Using VASP 6.6.1 at the PBEsol level, the density of states near the Fermi level, maximum atomic spin moment and degree of spin polarisation near the Fermi level were obtained for 10 crystals that contain barium. They are listed below.

| crystal | DOS within 0.2 eV of the Fermi level (states/eV per atom) | max. spin moment of an atom (μB) | degree of spin polarisation (%) |
|---|---|---|---|
| BaMnS3 (P6_3/mmc) | 0.33 | 2.7 | 1 |
| BaLaFe2O6 (Fm-3m) | 0.34 | 2.7 | 46 |
| Ba2MgReO6 (Fm-3m) | 0.48 | 0.4 | 37 |
| BaMnO3 (cubic perovskite) | 0.36 | 2.7 | 99 |
| BaYMnCuO5 (P4mm) | 0.23 | 3.3 | 67 |
| BaLaFe2O6 (R32) | 0.35 | 2.8 | 46 |
| BaMn2P2 (P-3m1) | 0.73 | 1.8 | 7 |
| Ba2CuWO6 (I4/m) | 0.13 | 0.5 | 19 |
| BaCoPtAs2 (I-4m2) | 0.71 | 1.0 | 8 |
| BaSrZrVO6 (F-43m) | 0.33 | 0.9 | 87 |

Across this table, the degree of spin polarisation near the Fermi level gives no clear guide to the density of states near the Fermi level. At 0.73 states/eV per atom, the density of states near the Fermi level of BaMn2P2 is the highest in the table. That of Ba2CuWO6, 0.13 states/eV per atom, is the lowest.